The following table gives calculated band gap, mean nearest-neighbour distance and surface energy for 17 films with (100) faces that contain tin. The calculations used r2SCAN and were carried out in the unnamed plane-wave code.

<table>
<tr><th>crystal</th><th>crystal structure</th><th>film</th><th>band gap (eV)</th><th>mean nearest-neighbour distance (Å)</th><th>surface energy (J/m²)</th></tr>
<tr><td>Mg2SnO4(100)</td><td>Pbam</td><td>13.0 Å</td><td>2.32</td><td>1.99</td><td>1.807</td></tr>
<tr><td>Ca2SnO4(100)</td><td>Pbam</td><td>14.3 Å</td><td>2.22</td><td>2.13</td><td>1.763</td></tr>
<tr><td>Ti2NiSn(100)</td><td>Ama2</td><td>4.6 Å</td><td>0.00</td><td>2.46</td><td>1.363</td></tr>
<tr><td>LaNi2SiSn(100)</td><td>I4mm</td><td>6.4 Å</td><td>0.00</td><td>2.42</td><td>1.327</td></tr>
<tr><td>Sr2TiSnO6(100)</td><td>I4/m</td><td>11.3 Å</td><td>3.24</td><td>2.05</td><td>1.256</td></tr>
<tr><td>IrSnSe(100)</td><td>P2_1/c</td><td>11.8 Å</td><td>0.28</td><td>2.50</td><td>1.184</td></tr>
<tr><td>BeCdSn2P4(100)</td><td>I-4</td><td>14.2 Å</td><td>0.18</td><td>2.32</td><td>1.029</td></tr>
<tr><td>Ba2SnPbO6(100)</td><td>I4/m</td><td>5.9 Å</td><td>1.50</td><td>2.14</td><td>0.925</td></tr>
<tr><td>Zn2GeSnAs4(100)</td><td>I-4</td><td>11.5 Å</td><td>0.60</td><td>2.45</td><td>0.901</td></tr>
<tr><td>CuAuSn(100)</td><td>I4/mmm</td><td>6.1 Å</td><td>0.00</td><td>2.65</td><td>0.857</td></tr>
<tr><td>BeAg2SnSe4(100)</td><td>I-4</td><td>14.7 Å</td><td>0.00</td><td>2.38</td><td>0.754</td></tr>
<tr><td>Au9HgSn2(100)</td><td>C2</td><td>4.4 Å</td><td>0.00</td><td>2.71</td><td>0.742</td></tr>
<tr><td>CuAg2Sn(100)</td><td>Pmn2_1</td><td>9.2 Å</td><td>0.00</td><td>2.76</td><td>0.715</td></tr>
<tr><td>LaGeSn(100)</td><td>I-4m2</td><td>8.7 Å</td><td>0.00</td><td>2.82</td><td>0.710</td></tr>
<tr><td>CdSn4Se5(100)</td><td>I4/m</td><td>4.7 Å</td><td>0.00</td><td>2.70</td><td>0.319</td></tr>
<tr><td>Cu2SnTe3(100)</td><td>Imm2</td><td>4.3 Å</td><td>0.46</td><td>2.55</td><td>0.314</td></tr>
<tr><td>InSnBi(100)</td><td>I4mm</td><td>5.4 Å</td><td>0.00</td><td>3.16</td><td>0.243</td></tr>
</table>

The surface energy spans a range from 0.243 J/m² for InSnBi(100) up to 1.807 J/m² for Mg2SnO4(100). In most rows, a larger mean nearest-neighbour distance is paired with a lower surface energy. Treat this as a tendency, not a rule. Ti2NiSn(100) and Ba2SnPbO6(100) go against this tendency. The mean nearest-neighbour distance of Ti2NiSn(100) (2.46 Å) is larger than that of Ba2SnPbO6(100) (2.14 Å), yet its surface energy (1.363 J/m²) is higher than the surface energy of Ba2SnPbO6(100) (0.925 J/m²). Ca2SnO4(100) and Ba2SnPbO6(100) have nearly the same mean nearest-neighbour distance (2.13 Å and 2.14 Å), but clearly different surface energy: 1.763 J/m² against 0.925 J/m².